The table lists refractive index, static permittivity and density for 6 crystals of the ReO3 type, calculated with PBEsol in VASP.

```json
[
  {"crystal": "ScF3", "long-wavelength refractive index": 1.50, "static relative permittivity": 8.1, "density (g/cm³)": 2.6},
  {"crystal": "GaF3", "long-wavelength refractive index": 1.47, "static relative permittivity": 6.6, "density (g/cm³)": 3.9},
  {"crystal": "LuF3", "long-wavelength refractive index": 1.43, "static relative permittivity": 6.4, "density (g/cm³)": 5.0},
  {"crystal": "YF3", "long-wavelength refractive index": 1.41, "static relative permittivity": 6.3, "density (g/cm³)": 3.0},
  {"crystal": "InF3", "long-wavelength refractive index": 1.46, "static relative permittivity": 6.0, "density (g/cm³)": 4.0},
  {"crystal": "AlF3", "long-wavelength refractive index": 1.38, "static relative permittivity": 4.7, "density (g/cm³)": 3.0}
]
```

Where the static permittivity is higher, the refractive index is usually higher too. The tendency does not hold for LuF3 compared with InF3. With static permittivity values of 6.4 and 6.0, their refractive indices are 1.43 and 1.46, so the refractive index of LuF3 is lower.